Films that contain tin: mean nearest-neighbour distance and surface energy

The table lists the mean nearest-neighbour distance and surface energy of 10 films that contain tin, calculated with CHGNet 0.3.0 in the chgnet package.

| crystal | crystal structure | film | mean nearest-neighbour distance (Å) | surface energy (J/m²) |
|---|---|---|---|---|
| SnSiO4(010) | Cmmm | 9.6 Å | 1.85 | 1.042 |
| SnO2(110) | I4_1/amd | 7.1 Å | 2.02 | 1.028 |
| Sr2TiSnO6(100) | I4/m | 11.3 Å | 2.07 | 0.858 |
| HfSnO4(100) | Cmmm | 13.5 Å | 2.04 | 0.836 |
| La2NiSnO6(010) | P2_1/c | 8.7 Å | 2.11 | 0.787 |
| Na2CoSnO4(010) | C2/m | 7.9 Å | 2.10 | 0.720 |
| MnNi2Sn(110) | Heusler | 8.6 Å | 2.51 | 0.672 |
| Ag3Sn(100) | Pmmn | 7.2 Å | 2.96 | 0.298 |
| SnPbTe2(11-20) | R-3m | 4.5 Å | 2.97 | 0.120 |
| Cs2SnCl6(100) | Fm-3m | 15.2 Å | 2.75 | 0.051 |

SnSiO4(010) has the highest surface energy in the table (1.042 J/m²), and Cs2SnCl6(100) has the lowest (0.051 J/m²). As a rule, a larger mean nearest-neighbour distance goes with a lower surface energy in this table. Compare Sr2TiSnO6(100) and HfSnO4(100): the mean nearest-neighbour distance is 2.07 Å against 2.04 Å, the surface energy 0.858 J/m² against 0.836 J/m², so Sr2TiSnO6(100) combines a larger mean nearest-neighbour distance with a surface energy that is higher. Averaged over the 6 crystals that contain oxygen, the surface energy is 0.879 J/m². The remaining crystals average 0.285 J/m².